The table lists 14 crystals with the rock-salt structure with their density of states near the Fermi level and mean nearest-neighbour distance, calculated with rSCAN in VASP. Unlike the other columns, the mean atomic mass is fixed by the formula.

\begin{tabular}{lrrr}
\hline
crystal & DOS within 0.2 eV of the Fermi level (states/eV per atom) & mean atomic mass (u) & mean nearest-neighbour distance (Å) \\
\hline
ZrC & 0.136 & 52 & 2.35 \\
BiSe & 0.748 & 144 & 3.06 \\
YSe & 0.494 & 84 & 2.88 \\
TaC & 0.302 & 96 & 2.23 \\
GeC & 0.389 & 42 & 2.17 \\
GaAs & 0.531 & 72 & 2.66 \\
TiC & 0.131 & 30 & 2.16 \\
CuO & 0.720 & 40 & 2.09 \\
VC & 0.543 & 31 & 2.07 \\
GeSn & 0.514 & 96 & 2.87 \\
CoO & 1.813 & 37 & 2.10 \\
HfC & 0.120 & 95 & 2.31 \\
CdTe & 0.346 & 120 & 3.05 \\
YS & 0.444 & 60 & 2.76 \\
\hline
\end{tabular}

A higher mean atomic mass tends to go with a larger mean nearest-neighbour distance, though not in every case. Against the tendency, the mean nearest-neighbour distance of TaC is smaller than that of YS (2.23 Å against 2.76 Å), although TaC has the higher mean atomic mass (96 u against 60 u). Of all entries, the mean nearest-neighbour distance is largest for BiSe, at 3.06 Å, and smallest for VC, at 2.07 Å.